## Surface energy and mean nearest-neighbour distance of films that contain manganese

The table lists 9 films that contain manganese with their surface energy and mean nearest-neighbour distance. All values were calculated with SevenNet-0 in SevenNet 0.13.0.

| crystal | crystal structure | film | surface energy (J/m²) | mean nearest-neighbour distance (Å) |
|---|---|---|---|---|
| MnBi(10-10) | NiAs type | 14.9 Å | 0.613 | 2.85 |
| Mn2BiSb(11-20) | P-6m2 | 8.4 Å | 0.704 | 2.76 |
| CaMnSi(100) | P4/nmm | 5.9 Å | 0.944 | 2.53 |
| CsMn2P2(101) | I4/mmm | 7.4 Å | 0.827 | 2.46 |
| MnCoGe(11-20) | P6_3/mmc | 6.1 Å | 1.552 | 2.43 |
| MnGaFeAs(001) | P2_1 | 4.7 Å | 0.759 | 2.42 |
| MnFe(110) | P4/mmm | 5.1 Å | 1.720 | 2.40 |
| MnSi(001) | P2_13 | 8.9 Å | 1.804 | 2.32 |
| MnO2(001) | rutile | 4.3 Å | 1.769 | 1.84 |

The surface energy ranges from 0.613 J/m² for MnBi(10-10) to 1.804 J/m² for MnSi(001). The table shows a trend. When the mean nearest-neighbour distance is larger, the surface energy is mostly lower. Among the departures from this tendency is CaMnSi(100). Its mean nearest-neighbour distance of 2.53 Å exceeds the 2.42 Å of MnGaFeAs(001), whereas its surface energy (0.944 J/m²) is higher than the 0.759 J/m² found for MnGaFeAs(001). The mean nearest-neighbour distance is almost equal for MnCoGe(11-20) (2.43 Å) and MnGaFeAs(001) (2.42 Å). The surface energy is not: 1.552 J/m² for MnCoGe(11-20), 0.759 J/m² for MnGaFeAs(001).